The table lists bulk modulus, shear modulus, lattice parameter c and Fermi velocity for 9 crystals of the WC type. All values are calculated with PBE in the unnamed code.

| crystal | bulk modulus (GPa) | shear modulus (GPa) | c (Å) | mean Fermi velocity (×10⁵ m/s) |
|---|---|---|---|---|
| WN | 375.11 | 165.26 | 2.90 | 7.03 |
| CrN | 355.18 | 231.01 | 2.59 | 3.31 |
| NbC | 269.52 | 96.96 | 2.87 | 3.57 |
| NbP | 184.72 | 112.64 | 3.34 | 2.94 |
| CoCu | 167.25 | 65.90 | 4.25 | 3.26 |
| NbAs | 159.05 | 98.52 | 3.49 | 3.11 |
| HfMn | 94.36 | 29.53 | 4.49 | 2.75 |
| AlSn | 47.82 | 17.35 | 3.21 | 12.07 |
| CaEu | 15.07 | 8.20 | 6.47 | 2.45 |

Of all entries, WN has the highest bulk modulus and CaEu the lowest bulk modulus, with 375.11 GPa and 15.07 GPa. Where bulk modulus is higher, shear modulus is mostly higher as well. WN and CrN go against this. WN has the higher bulk modulus (375.11 GPa against 355.18 GPa) but a lower shear modulus (165.26 GPa against 231.01 GPa).